# Calculated band gaps of crystals that contain caesium

We calculated the band gaps for 10 crystals that contain caesium using WC in Elk, and the results are gathered in the table. The geometries used here come from an earlier relaxation with PBEsol, not with the method that produced the tabulated values. No calculation is behind the mean atomic mass. It is fixed by the composition given in the formula.

<table>
<tr><th>crystal</th><th>structure</th><th>band gap (eV)</th><th>mean atomic mass (u)</th></tr>
<tr><td>CsCl</td><td>rock salt</td><td>5.008</td><td>84</td></tr>
<tr><td>Cs2BrCl</td><td>Heusler</td><td>4.840</td><td>95</td></tr>
<tr><td>CsPbF3</td><td>cubic perovskite</td><td>2.666</td><td>79</td></tr>
<tr><td>CsSnF3</td><td>cubic perovskite</td><td>1.408</td><td>62</td></tr>
<tr><td>CsNa3</td><td>P4/mmm</td><td>0.000</td><td>50</td></tr>
<tr><td>CsCdF3</td><td>cubic perovskite</td><td>3.225</td><td>60</td></tr>
<tr><td>CsK3</td><td>P4/mmm</td><td>0.000</td><td>63</td></tr>
<tr><td>Cs2NaYBr6</td><td>Fm-3m</td><td>4.172</td><td>86</td></tr>
<tr><td>CsCl</td><td>CsCl type</td><td>5.243</td><td>84</td></tr>
<tr><td>Cs2TiCl6</td><td>Fm-3m</td><td>2.239</td><td>58</td></tr>
</table>

- Looking down the table, you will see that a higher mean atomic mass mostly comes with a larger band gap, although not in every case.
- Compare Cs2TiCl6 with CsK3. The band gap is 2.239 eV for Cs2TiCl6 and 0.000 eV for CsK3, so Cs2TiCl6 has the larger band gap. Even so, its mean atomic mass is lower: 58 u against 63 u.
- Likewise, CsCl (CsCl type) has a larger band gap than Cs2BrCl (5.243 eV and 4.840 eV), while its mean atomic mass of 84 u is lower than the 95 u found for Cs2BrCl.
- Averaged over the 4 crystals that contain chlorine, the band gap is 4.332 eV, compared with 1.912 eV for the rest.

The band gaps here come from WC, which usually underestimates them relative to experiment.